**Computed values for films that contain antimony: maximum atomic spin moment and mean nearest-neighbour distance**

The table below covers 8 films that contain antimony. For each one it gives the maximum atomic spin moment and mean nearest-neighbour distance as I computed them with PBE in VASP.

```
crystal         crystal structure                     film  max. spin moment of an atom (μB)  mean nearest-neighbour distance (Å)
CrSb2(101)                 I4/mcm                    4.3 Å                              3.62                                2.926
TiMnSb2(11-20)              P-3m1                    8.0 Å                              3.70                                2.710
CrSb(11-20)             NiAs type                    6.0 Å                              3.35                                2.694
Cr3Sb2P(10-10)                  –   10 Å, P at the surface                              3.07                                2.616
GdFe2Sb2(101)              I4/mmm                    3.8 Å                              6.70                                2.611
FeSb2(010)                   Pnnm                    6.5 Å                              1.72                                2.554
Fe2SnSb3(010)                   –  13 Å, Sn at the surface                              1.65                                2.548
Fe2Sb3P(010)                    –   13 Å, P at the surface                              0.83                                2.409
```

Of all the entries, CrSb2(101) comes out with the largest mean nearest-neighbour distance (2.926 Å), while the smallest mean nearest-neighbour distance belongs to Fe2Sb3P(010) (2.409 Å). I see a tendency for a larger maximum atomic spin moment to come with a larger mean nearest-neighbour distance, with a few entries that don't follow it. It doesn't hold for every pair. For GdFe2Sb2(101) I get a maximum atomic spin moment of 6.70 μB and a mean nearest-neighbour distance of 2.611 Å, for CrSb2(101) a maximum atomic spin moment of 3.62 μB and a mean nearest-neighbour distance of 2.926 Å, so GdFe2Sb2(101) has the larger maximum atomic spin moment but its mean nearest-neighbour distance is smaller.